A worked example: density, band gap and volume per atom in crystals that contain calcium

Each row of the table is one of 11 crystals that contain calcium, and the columns give the density, band gap and volume per atom. These values were obtained by calculation with SOGGA in VASP 6.6.1.

| crystal | structure | density (g/cm³) | band gap (eV) | volume per atom (Å³) |
|---|---|---|---|---|
| Ba2Ca2BiAsS | I4mm | 4.8 | 0.3 | 32.89 |
| CaCu2GeSe4 | I-42m | 5.0 | 0.7 | 23.09 |
| CaCuBi | half-Heusler | 7.4 | 0.0 | 23.50 |
| CaCuBi | P6_3/mmc | 7.3 | 0.0 | 23.70 |
| CaTiO3 | cubic perovskite | 4.0 | 1.9 | 11.31 |
| CaCuBi | P6_3mc | 7.6 | 0.0 | 22.69 |
| CaHfN2 | R-3m | 8.1 | 0.4 | 12.66 |
| CaCdO2 | P4/nmm | 5.8 | 1.1 | 13.21 |
| CaMgGaAgSe4 | I-4 | 4.3 | 1.4 | 26.83 |
| CaZrN2 | R-3m | 5.1 | 0.3 | 12.95 |
| Ba2Ca2BiSbS | I4mm | 5.0 | 0.4 | 34.38 |

Scanning the density column, you will find the largest value for CaHfN2, at 8.1 g/cm³, and the smallest for CaTiO3, at 4.0 g/cm³. As a rough rule, crystals with a higher density tend to have a smaller band gap. Not every pair follows this rule. CaCdO2 has a higher density than Ba2Ca2BiAsS (5.8 g/cm³ against 4.8 g/cm³), yet its band gap is larger: 1.1 eV against 0.3 eV. Group the crystals by whether they contain copper. The 4 that do have a mean density of 6.8 g/cm³, the others one of 5.3 g/cm³.